Bulk modulus and lattice parameter a of crystals of space group P31m that contain antimony

Below you'll find the bulk modulus and lattice parameter a of 7 crystals of space group P31m that contain antimony. Everything was calculated in the unnamed plane-wave code at the PBEsol level.

```
crystal        bulk modulus (GPa)  a (Å)
B6SbP5                        157  5.644
B6Sb5P                        115  6.219
Al3In3SbAs3P2                  64  7.176
Al3In3Sb2As3P                  59  7.325
In6Sb2AsP3                     54  7.477
Al2Ga3InSb6                    50  7.560
AlGa3In2Sb6                    48  7.631
```

Sorting by lattice parameter a gives exactly the reverse of the order you get by bulk modulus, with no exceptions. AlGa3In2Sb6 has the largest lattice parameter a here, 7.631 Å. At the other end is B6SbP5, with 5.644 Å.